The table below lists the work function and density of states near the Fermi level of 19 films with (110) faces. All values were calculated with r2SCAN in GPAW 26.7.0. All structures had been relaxed beforehand, using PBEsol.

\begin{tabular}{lrrrr}
\hline
crystal & crystal structure & film & work function (eV) & DOS within 0.2 eV of the Fermi level (states/eV per atom) \\
\hline
YAuPb(110) & half-Heusler & 7.1 Å & 4.10 & 0.9 \\
Al(110) & fcc & 5.6 Å & 4.15 & 0.4 \\
AlCo(110) & – & 8 Å, Al at the surface & 4.92 & 0.6 \\
HfTiCN(110) & P4/mmm & 4.5 Å & 2.63 & 0.3 \\
BaHg(110) & CsCl type & 17.3 Å & 2.53 & 0.8 \\
AlPt(110) & P2\_13 & 6.9 Å & 4.62 & 0.4 \\
CuTe(110) & rock salt & 3.8 Å & 5.13 & 1.1 \\
Au(110) & bcc & 4.6 Å & 5.37 & 0.3 \\
Hf2Pd(110) & I4/mmm & 9.2 Å & 3.98 & 0.7 \\
In6CuAg(110) & C2/m & 3.9 Å & 4.26 & 0.4 \\
Ta3Co2Mo(110) & Fmm2 & 8.5 Å & 4.38 & 1.0 \\
Al2NiRu(110) & P4/mmm & 12.6 Å & 4.85 & 0.4 \\
W(110) & bcc & 4.5 Å & 4.64 & 0.9 \\
Zr5Pt2Ru3(110) & – & 11 Å, Pt at the surface & 3.90 & 0.4 \\
WSiGe(110) & I4mm & 9.2 Å & 4.35 & 0.5 \\
HfW(110) & CsCl type & 7.0 Å & 4.68 & 1.3 \\
AlRu(110) & CsCl type & 6.3 Å & 4.74 & 0.8 \\
HfRu(110) & CsCl type & 9.1 Å & 4.45 & 0.6 \\
Ca(110) & – & 10 Å, Ca at the surface & 2.89 & 1.2 \\
\hline
\end{tabular}

The density of states near the Fermi level does not follow the work function in any clear way here. Although HfW(110) and AlRu(110) have almost equal work function, 4.68 eV and 4.74 eV, their values of density of states near the Fermi level are clearly different, 1.3 states/eV per atom and 0.8 states/eV per atom.